Tabulated product of resistivity and mean free path and formation energy of crystals that contain zirconium

The table below lists the product of resistivity and mean free path and formation energy of 15 crystals that contain zirconium, calculated with PBEsol in VASP.

\begin{tabular}{lrrr}
\hline
crystal & structure & resistivity × mean free path (×10⁻¹⁶ Ω m²) & formation energy (eV/atom) \\
\hline
Zr2NbN3 & P-3m1 & 7.025 & -1.722 \\
ZrTi2N3 & I4/mmm & 7.921 & -1.895 \\
ZrIn & P4/nmm & 9.046 & -0.148 \\
ScZr2N3 & Immm & 9.356 & -2.049 \\
Zr2Zn & I4/mmm & 9.547 & -0.176 \\
ZrTaC2 & P4/mmm & 9.861 & -0.810 \\
ZrTi2C & Cmmm & 10.851 & -0.456 \\
ZrAu & P4/nmm & 13.003 & -0.585 \\
Zr2Cd & I4/mmm & 13.086 & -0.144 \\
ZrTi2O & Cmmm & 13.454 & -1.537 \\
ZrTi3N2 & Amm2 & 13.777 & -1.428 \\
ZrTiGe2 & P2/m & 16.138 & -0.600 \\
ZrTa2MoSi2 & Fmm2 & 20.807 & -0.572 \\
ZrCu2Si2 & I4/mmm & 25.275 & -0.541 \\
ZrNiGe & P6\_3mc & 44.158 & -0.850 \\
\hline
\end{tabular}

The largest product of resistivity and mean free path in the table belongs to ZrNiGe (44.158 ×10⁻¹⁶ Ω m²), the smallest to Zr2NbN3 (7.025 ×10⁻¹⁶ Ω m²). The product of resistivity and mean free path and the formation energy show no clear relation in this table.